The Poisson's ratio, Young's modulus and density shown for these 11 crystals of three elements are calculated values, obtained with r2SCAN in VASP.

```
crystal          structure  Poisson's ratio  Young's modulus (GPa)  density (g/cm³)
HfWSi                 Pnma            0.266                 298.93             13.2
BaRuO3    cubic perovskite            0.270                 240.15              7.3
KHgSb             P6_3/mmc            0.235                  38.14              5.8
In4Sb3As             P-43m            0.289                  58.46              5.6
Rb2PtC2              P-3m1            0.306                  46.47              4.9
YScO3             P6_3/mmc            0.301                 195.96              4.4
Y2Si2O7               C2/m            0.316                 164.72              4.0
CaMg2As2             P-3m1            0.202                  98.41              3.4
K3TeF                Pm-3m            0.225                  38.76              3.0
Mg3GaAs              Pm-3m            0.301                  51.66              3.0
K4SeS               P4/mmm            0.292                  23.69              2.1
```

As far as this table goes, density and Poisson's ratio appear unrelated. No other crystal in the table reaches the Poisson's ratio of Y2Si2O7, 0.316, and none falls below that of CaMg2As2, 0.202.